Calculated maximum gap near the Fermi level and defect formation energy are given for 12 point defects in crystals that contain gallium. The calculations used PBEsol and were run in Quantum ESPRESSO.

```json
[
  {"crystal": "Mg2Al3GaO8", "crystal structure": "Cm", "defect": "O vacancy (site 1 of 8), cell of 27 atoms", "max. gap near the Fermi level (eV)": 1.64, "defect formation energy (eV)": 6.26},
  {"crystal": "Al2Ga3InN6", "crystal structure": "P3m1", "defect": "In-on-N antisite (site 1 of 6), cell of 36 atoms", "max. gap near the Fermi level (eV)": 0.98, "defect formation energy (eV)": 6.70},
  {"crystal": "GaInO3", "crystal structure": "R32", "defect": "O vacancy (next to 2 Ga and 2 In), cell of 39 atoms", "max. gap near the Fermi level (eV)": 1.41, "defect formation energy (eV)": 3.42},
  {"crystal": "GaInB2N4", "crystal structure": "I-4", "defect": "In-on-B antisite (site 2 of 2), cell of 32 atoms", "max. gap near the Fermi level (eV)": 2.15, "defect formation energy (eV)": 5.41},
  {"crystal": "Ga5InN6", "crystal structure": "Cm", "defect": "In-on-Ga antisite (site 5 of 5), cell of 36 atoms", "max. gap near the Fermi level (eV)": 1.22, "defect formation energy (eV)": 1.57},
  {"crystal": "Al3GaO6", "crystal structure": "R3", "defect": "Ga vacancy, cell of 39 atoms", "max. gap near the Fermi level (eV)": 4.55, "defect formation energy (eV)": 9.07},
  {"crystal": "Al2Ga3InP6", "crystal structure": "Pmm2", "defect": "In-on-Ga antisite (site 2 of 2), cell of 24 atoms", "max. gap near the Fermi level (eV)": 1.30, "defect formation energy (eV)": 0.41},
  {"crystal": "Ga2In2SbP3", "crystal structure": "Cmm2", "defect": "Sb-on-Ga antisite, cell of 32 atoms", "max. gap near the Fermi level (eV)": 0.31, "defect formation energy (eV)": 1.69},
  {"crystal": "Sc2AlGaO6", "crystal structure": "R3", "defect": "Ga-on-Sc antisite (site 1 of 2), cell of 40 atoms", "max. gap near the Fermi level (eV)": 4.05, "defect formation energy (eV)": 4.08},
  {"crystal": "GaInN2", "crystal structure": "P3m1", "defect": "N vacancy (next to 1 Ga and 3 In), +1.5% biaxial strain in the (0001) plane, cell of 31 atoms", "max. gap near the Fermi level (eV)": 0.96, "defect formation energy (eV)": 1.77},
  {"crystal": "Sc2GaIn2N5", "crystal structure": "R3m", "defect": "Ga-on-In antisite (site 2 of 2), cell of 30 atoms", "max. gap near the Fermi level (eV)": 0.91, "defect formation energy (eV)": -0.46},
  {"crystal": "AlGaIn4As2P4", "crystal structure": "C222", "defect": "Ga-on-In antisite (site 1 of 2), cell of 24 atoms", "max. gap near the Fermi level (eV)": 0.54, "defect formation energy (eV)": -0.25}
]
```

In general, the defect formation energy is higher where the maximum gap near the Fermi level is larger. The relation is a tendency, not a rule. A counterexample is the O vacancy in GaInO3 against the In-on-N antisite in Al2Ga3InN6: its maximum gap near the Fermi level is larger (1.41 eV against 0.98 eV), but its defect formation energy of 3.42 eV is lower than the 6.70 eV of the In-on-N antisite in Al2Ga3InN6.